### Computed formation energy, volume per atom and Fermi velocity for crystals of space group F-43m

The table below lists the formation energy, volume per atom and Fermi velocity of 16 crystals of space group F-43m, all calculated with LDA in VASP.

\begin{tabular}{lrrr}
\hline
crystal & formation energy (eV/atom) & volume per atom (Å³) & mean Fermi velocity (×10⁵ m/s) \\
\hline
TiVIrMo & -0.54 & 13.9 & 3.011 \\
InNi2Au & 0.00 & 14.1 & 5.805 \\
Cu2AgSb & 0.26 & 15.7 & 6.352 \\
LiGaAuPt & -0.49 & 14.6 & 10.253 \\
NiCu2Sn & -0.07 & 12.9 & 8.964 \\
LiScAuSn & -0.60 & 17.6 & 4.042 \\
AlNi2Au & -0.30 & 12.5 & 5.619 \\
AlCu2Ag & -0.09 & 13.1 & 12.573 \\
TaMnAlPt & -0.42 & 14.1 & 2.457 \\
Ni2AuBi & 0.33 & 15.7 & 3.941 \\
InAgAuPd & -0.25 & 16.5 & 11.715 \\
CuAgPtSn & -0.13 & 15.6 & 10.216 \\
NiAu2Sn & 0.00 & 16.1 & 6.857 \\
FeCoIrSi & -0.29 & 11.7 & 1.944 \\
NiAg2Sn & 0.02 & 15.6 & 8.386 \\
TiNiWMo & -0.06 & 13.9 & 2.674 \\
\hline
\end{tabular}

Across these entries, the volume per atom does not follow the formation energy in any recognizable way. Along the series NiCu2Sn -0.07 eV/atom, NiAg2Sn 0.02 eV/atom, NiAu2Sn 0.00 eV/atom, the formation energy does not change in one direction all the way. A mean formation energy of -0.01 eV/atom is found for the 7 crystals that contain nickel, against -0.28 eV/atom for all other entries. Of all the crystals in the table, Ni2AuBi shows the highest formation energy (0.33 eV/atom) and LiScAuSn the lowest (-0.60 eV/atom).